# Crystals of space group I4/mmm: formation energy and mean nearest-neighbour distance

In this exercise we work with 10 crystals of space group I4/mmm, whose formation energy and mean nearest-neighbour distance were computed at the PET-OMat-S level in UPET.

| crystal | formation energy (eV/atom) | mean nearest-neighbour distance (Å) |
|---|---|---|
| YNi2P2 | -1.0350 | 2.4125 |
| NdNi2Ge2 | -0.6891 | 2.5421 |
| LaCo2B2 | -0.4793 | 2.2047 |
| NbAl3 | -0.4200 | 2.7275 |
| ScCu2 | -0.2578 | 2.6796 |
| Fe2PdPt | -0.1569 | 2.6864 |
| CuAuSn | -0.1139 | 2.7069 |
| CrBe12 | -0.0800 | 2.1419 |
| Nb2V | 0.0566 | 2.7488 |
| Pt4BC | 0.4681 | 2.3373 |

Of all entries, Pt4BC shows the highest formation energy (0.4681 eV/atom), while YNi2P2 shows the lowest (-1.0350 eV/atom). Within this table, mean nearest-neighbour distance and formation energy show no clear relation.